# Computed surface energy and mean nearest-neighbour distance across films that contain rhodium

This section collects surface energy and mean nearest-neighbour distance for 21 films that contain rhodium. The values are results of PET-OMat-S calculations carried out with UPET.

| crystal | crystal structure | film | surface energy (J/m²) | mean nearest-neighbour distance (Å) |
|---|---|---|---|---|
| MnRhS4(010) | P2_1/c | 11.0 Å | 0.8 | 2.229 |
| Co2Rh(10-10) | CdI2 type | 4.5 Å | 2.3 | 2.369 |
| Rh3Si2(0001) | P-3m1 | 5.0 Å | 1.7 | 2.405 |
| Co4Rh(110) | I4/m | 7.9 Å | 2.5 | 2.424 |
| Al5CoNi2Rh2(100) | C2/m | 11.7 Å | 1.8 | 2.448 |
| RhGe(001) | Pnma | 13.0 Å | 1.4 | 2.466 |
| FeNiRh2(11-20) | P-6m2 | 6.5 Å | 2.2 | 2.493 |
| CoRh(10-10) | R-3m | 6.1 Å | 2.2 | 2.493 |
| Al3NiRhIr(110) | P4mm | 8.4 Å | 1.7 | 2.518 |
| Al4CoRh2Ru(110) | P4mm | 6.2 Å | 2.0 | 2.524 |
| RhRu2(001) | Cmcm | 4.3 Å | 2.4 | 2.535 |
| SrRh2Ge2(101) | I4/mmm | 7.9 Å | 1.1 | 2.562 |
| Al2RhOs(110) | Heusler | 4.2 Å | 2.2 | 2.563 |
| Al3Rh2Ir(001) | C2/m | 6.3 Å | 1.8 | 2.564 |
| RhRu(11-20) | R-3m | 8.0 Å | 2.6 | 2.578 |
| LaRhGe3(100) | I4mm | 8.8 Å | 0.9 | 2.597 |
| RhRu5(100) | C2/m | 6.5 Å | 2.6 | 2.627 |
| MnRh2Sn(110) | Heusler | 8.8 Å | 1.4 | 2.650 |
| HfRh3(111) | Cu3Au type | 11.2 Å | 1.9 | 2.731 |
| CdRh2Sn(110) | Heusler | 4.5 Å | 1.0 | 2.747 |
| NbRh(110) | P4/mmm | 10.0 Å | 2.3 | 2.753 |

Comparing the surface energy with the mean nearest-neighbour distance across the table reveals no consistent pattern. Among these crystals, NbRh(110) has the largest mean nearest-neighbour distance (2.753 Å), while MnRhS4(010) has the smallest (2.229 Å).